# Band gap and density across a set of crystals of space group P-43m

The table below collects the band gap and density of 14 crystals of space group P-43m, all of them calculated with PBE in the unnamed code.

| crystal | band gap (eV) | density (g/cm³) |
|---|---|---|
| Co4Cu7Si | 0.00 | 7.11 |
| AlGa3P4 | 1.64 | 3.58 |
| Al7GaAu4 | 0.00 | 7.77 |
| Na3CuCl4 | 1.79 | 2.08 |
| NbCu3S4 | 1.66 | 4.02 |
| Co4CuSi7 | 0.00 | 5.29 |
| Li4Zn4AsP3 | 1.06 | 3.89 |
| In4SbAs3 | 0.00 | 5.35 |
| Zn4Te3S | 0.96 | 5.21 |
| Na3CuI4 | 2.14 | 3.28 |
| Ga4Sb3As | 0.00 | 5.26 |
| Mg3As2P4 | 0.00 | 2.79 |
| Na3CuBr4 | 1.73 | 2.89 |
| ZnCd3O4 | 0.00 | 6.20 |

The density broadly moves against the band gap, so that crystals whose band gap is larger tend to have a density that is lower. The tendency does not hold everywhere. Compared with Mg3As2P4, NbCu3S4 has the larger band gap (1.66 eV against 0.00 eV) but a density that is higher, 4.02 g/cm³ against 2.79 g/cm³. The 3 crystals that contain sodium have a mean density of 2.75 g/cm³, whereas the others average 5.13 g/cm³. Of the crystals listed, Al7GaAu4 has the highest density, 7.77 g/cm³, and Na3CuCl4 the lowest, at 2.08 g/cm³. The density increases throughout the series Na3CuCl4 2.08 g/cm³, Na3CuBr4 2.89 g/cm³, Na3CuI4 3.28 g/cm³, in which one element descends its group of the periodic table.

As is usual for PBE, the band gaps obtained here are likely to be smaller than measured ones.